## Distance to the site's neighbours, gap between filled and empty levels and change in volume per atom for a set of point defects in crystals that contain fluorine

For 11 point defects in crystals that contain fluorine, the following table gives the distance to the site's neighbours, gap between filled and empty levels and change in volume per atom as calculated with PBE in VASP 6.6.1.

```
crystal	crystal structure	defect	mean distance to neighbours (Å)	gap between filled and empty levels (eV)	change in volume (%)
LiPF6	R-3	As-doped, +3% biaxial strain in the (0001) plane, cell of 32 atoms	1.77	5.10	1.29
LiAgF2	I-42d	Zn-doped, cell of 32 atoms	1.95	0.00	2.96
LiBiF6	R-3	Sn-doped, cell of 32 atoms	2.00	0.00	0.90
InHF2	P4/mmm	6.25% O	2.15	0.13	0.42
SrMgF4	Cmc2_1	Na-doped, cell of 24 atoms	2.25	0.00	2.63
LuF3	P-3m1	Y-doped, cell of 36 atoms	2.29	7.46	0.93
MgZnF4	P-42_1m	Sb-doped, cell of 24 atoms	2.34	0.35	6.35
CdPbF4	R-3m	14.3% Ga	2.36	0.00	1.47
K2TiF6	P-3m1	Tl-doped, cell of 27 atoms	3.02	3.99	2.22
KNaTiF6	F-43m	Cs-doped, cell of 36 atoms	3.09	4.75	2.56
CaClF	Pmmn	25% Se, +1.2% biaxial strain in the (100) plane	3.23	0.04	1.85
```

The table shows no clear relation between the change in volume per atom and the gap between filled and empty levels.